# Crystals of four elements: formation energy, elastic constant C13 and density

Below are formation energy, elastic constant C13 and density for 9 crystals of four elements. The values come from PBEsol calculations run in Quantum ESPRESSO.

```
crystal	structure	formation energy (eV/atom)	C13 (GPa)	density (g/cm³)
ZrTi2NbN4	P4mm	-1.734	130	6.77
YSc2InN4	P4/mmm	-1.401	108	5.85
La2ScAlO6	P4/mmm	-3.404	101	6.24
YScIn2N4	R-3m	-0.904	98	6.90
Sc3Al3Ga2Ir	P-62m	-0.813	76	5.86
Ga4SbAs2P	P-42m	-0.251	48	5.16
Cd3HgTeSe3	P3m1	-0.421	35	6.27
GaInCdSe4	I-4	-0.563	27	5.54
RbCaInP2	P-4m2	-0.539	11	3.03
```

Of all entries, ZrTi2NbN4 shows the highest elastic constant C13 (130 GPa) and RbCaInP2 the lowest (11 GPa). Mostly, the elastic constant C13 is lower in crystals whose formation energy is higher. Against the trend, Ga4SbAs2P has a higher formation energy than GaInCdSe4, -0.251 eV/atom against -0.563 eV/atom, and an elastic constant C13 that is higher, 48 GPa against 27 GPa. Mean elastic constant C13: 112 GPa for the 3 crystals that contain nitrogen, 50 GPa for the others.